**Films with (100) faces: surface energy and mean nearest-neighbour distance**

This table holds calculated surface energy and mean nearest-neighbour distance for 19 films with (100) faces. The method was PBEsol, run in the unnamed code.

```
crystal,crystal structure,film,surface energy (J/m²),mean nearest-neighbour distance (Å)
RuWO4(100),P-42_1m,4.8 Å,1.46,1.8675
TiTa2Nb2N5(100),C2/m,10.4 Å,1.97,2.0837
Cu2GeSe2S(100),Cmc2_1,5.8 Å,0.27,2.2691
Mg2AlAgS4(100),I-42m,8.5 Å,0.90,2.2898
YNi2Si2(100),I4/mmm,3.9 Å,1.97,2.3338
ThNi2P2(100),P4/nmm,10.2 Å,1.44,2.3667
FeCo2Ni2(100),C2/m,7.1 Å,2.88,2.3831
Mg2Zn2HgSe5(100),I-4m2,4.1 Å,0.33,2.4334
Ag2HgGeSe4(100),I-42m,8.8 Å,0.43,2.4422
Cu2SiTe3(100),Imm2,4.2 Å,0.36,2.4636
Al2NiPt(100),I4/mmm,10.4 Å,1.52,2.4920
AlIn4As3P2(100),I-4m2,8.4 Å,0.64,2.5152
PbClF(100),P4/nmm,8.1 Å,0.28,2.5175
WMo5(100),P2/m,10.8 Å,3.34,2.5739
InAgSe2(100),P4/nmm,7.8 Å,0.40,2.6070
TaMo2(100),Fmmm,9.5 Å,3.66,2.6345
Nb2Mo3(100),C2/m,19.4 Å,3.22,2.6598
RuSn2(100),I4/mcm,12.7 Å,1.30,2.6859
PaSb2(100),P4/nmm,10.7 Å,1.20,3.0423
```

The surface energy ranges from 0.27 J/m² for Cu2GeSe2S(100) to 3.66 J/m² for TaMo2(100). These crystals show no clear relation between mean nearest-neighbour distance and surface energy. For the 3 crystals that contain molybdenum, the surface energy averages 3.41 J/m². For all the others it averages 1.08 J/m².